Volume per atom, formation energy and density of crystals that contain lanthanum

For 11 crystals that contain lanthanum, the volume per atom, formation energy and density were calculated with PBEsol using Quantum ESPRESSO. The results are given in the table. The column of mean atomic masses follows from the formulas and requires no calculation of the crystals.

| crystal | structure | volume per atom (Å³) | formation energy (eV/atom) | mean atomic mass (u) | density (g/cm³) |
|---|---|---|---|---|---|
| LaSiB12 | P4/mmm | 10.02 | −0.030 | 21.19 | 3.5 |
| LaScAl2O6 | I-42m | 10.07 | −3.294 | 33.38 | 5.5 |
| NaLaTi2O6 | I-42m | 11.39 | −3.131 | 35.36 | 5.2 |
| LaSc6InN8 | C2/m | 12.27 | −1.600 | 39.72 | 5.4 |
| LaYSc2O6 | Cm | 13.03 | −3.533 | 41.37 | 5.3 |
| LaY2AlO6 | R3 | 12.62 | −3.415 | 43.97 | 5.8 |
| LaScTa2O8 | C222 | 14.69 | −3.214 | 56.15 | 6.3 |
| LaYBe3As4 | P-6m2 | 22.39 | −0.506 | 61.62 | 4.6 |
| La4ZrHf2O12 | R-3 | 13.46 | −3.585 | 62.94 | 7.8 |
| Ba2LaTaO6 | Fm-3m | 16.21 | −3.146 | 69.05 | 7.1 |
| BaLaCd4 | F-43m | 26.43 | −0.297 | 120.98 | 7.6 |

- BaLaCd4 has the largest volume per atom of all entries, 26.43 Å³, while LaSiB12 has the smallest volume per atom, 10.02 Å³.
- In general, the mean atomic mass is higher where the volume per atom is larger.
- Compared with LaY2AlO6, LaYSc2O6 has a larger volume per atom (13.03 Å³ against 12.62 Å³) and nevertheless a lower mean atomic mass (41.37 u against 43.97 u).